The table lists mean nearest-neighbour distance and maximum atomic spin moment for 7 crystals that contain titanium. All values were calculated with PBEsol in Quantum ESPRESSO.

| crystal | structure | mean nearest-neighbour distance (Å) | max. spin moment of an atom (μB) |
|---|---|---|---|
| Ti4MnFeO8 | F-43m | 1.98 | 3.68 |
| Ti2ZnNiO6 | R3 | 1.90 | 1.49 |
| TiNbV2O8 | Pmmm | 1.95 | 1.10 |
| ScTiO3 | R3c | 2.00 | 0.49 |
| ZrTiNb2O8 | I4/mmm | 2.13 | 0.44 |
| ZrHfTiNbO8 | Pm | 2.02 | 0.38 |
| TiCo6Si3Ge3 | P6mm | 2.36 | 0.07 |

A larger mean nearest-neighbour distance mostly goes with a smaller maximum atomic spin moment in this table. Ti4MnFeO8 goes against this: its mean nearest-neighbour distance is larger than that of Ti2ZnNiO6 (1.98 Å against 1.90 Å), yet its maximum atomic spin moment is larger (3.68 μB against 1.49 μB). The maximum atomic spin moment of Ti4MnFeO8 is 3.68 μB, the largest here. The maximum atomic spin moment of TiCo6Si3Ge3 is 0.07 μB, the smallest here. The calculations say nothing about whether all these crystals can be made. Several are hypothetical.